Effective hole mass and net spin moment per atom of crystals that contain oxygen

A table of 7 crystals that contain oxygen is given below, with the effective hole mass and net spin moment per atom of each. These quantities were computed with PBEsol, and VASP 6.6.1 was used for the calculations.

```
crystal              hole mass (mₑ)  net moment per atom (μB)
V2CuO6 (P-1)                    3.9                      0.11
CaMnO3 (R-3)                    3.6                      0.00
ZnCr2O4 (spinel)                2.8                      0.86
Sr3Mn2O8 (R-3m)                 2.1                      0.31
Ca2CrCl2O2 (I4/mmm)             1.8                      0.57
SrMnWO6 (P312)                  1.7                      0.33
TiMn2MoO7 (Cm)                  1.1                      0.91
```

In general, the net spin moment per atom tends to be smaller where the effective hole mass is larger. This is a tendency, not a strict rule. Not all crystals follow the trend, as ZnCr2O4 and SrMnWO6 show. The effective hole mass is larger for ZnCr2O4 (2.8 mₑ versus 1.7 mₑ), but the net spin moment per atom of ZnCr2O4, 0.86 μB, is larger than that of SrMnWO6, 0.33 μB. The net spin moment per atom ranges from 0.00 μB for CaMnO3 to 0.91 μB for TiMn2MoO7.